For 9 crystals that contain scandium, the density, mean nearest-neighbour distance and band gap given here were calculated with LDA, using VASP.

| crystal | structure | density (g/cm³) | mean nearest-neighbour distance (Å) | band gap (eV) |
|---|---|---|---|---|
| MgSc4Al2Cd | R-3m | 3.94 | 2.918 | 0.000 |
| ScGeBiTe4 | I-4m2 | 6.59 | 2.891 | 0.000 |
| ScHfInCo2 | Cmmm | 9.70 | 2.560 | 0.000 |
| Y6ScGaN8 | C2/m | 6.04 | 2.320 | 0.186 |
| Sc3TiN4 | Pm-3m | 4.78 | 2.181 | 0.000 |
| Ca2ScTaO6 | P4/mmm | 5.34 | 2.086 | 1.870 |
| Y2ScAlO6 | P-6m2 | 4.70 | 1.993 | 3.058 |
| Sc2TiGeO6 | R3 | 4.47 | 1.984 | 1.621 |
| ScGaN2 | Pna2_1 | 4.80 | 1.961 | 3.142 |

The mean nearest-neighbour distance hardly distinguishes Sc2TiGeO6 (1.984 Å) from ScGaN2 (1.961 Å), whereas the band gap does, being 1.621 eV for the former and 3.142 eV for the latter. In general, a larger mean nearest-neighbour distance goes together with a smaller band gap in this set, although the relation is not strict.

An exception is Y6ScGaN8 compared with Sc3TiN4: its mean nearest-neighbour distance is larger, 2.320 Å against 2.181 Å, yet its band gap, 0.186 eV, is larger than the 0.000 eV of Sc3TiN4. Separating the 3 crystals that contain oxygen from the others gives mean band gap values of 2.183 eV and 0.555 eV respectively.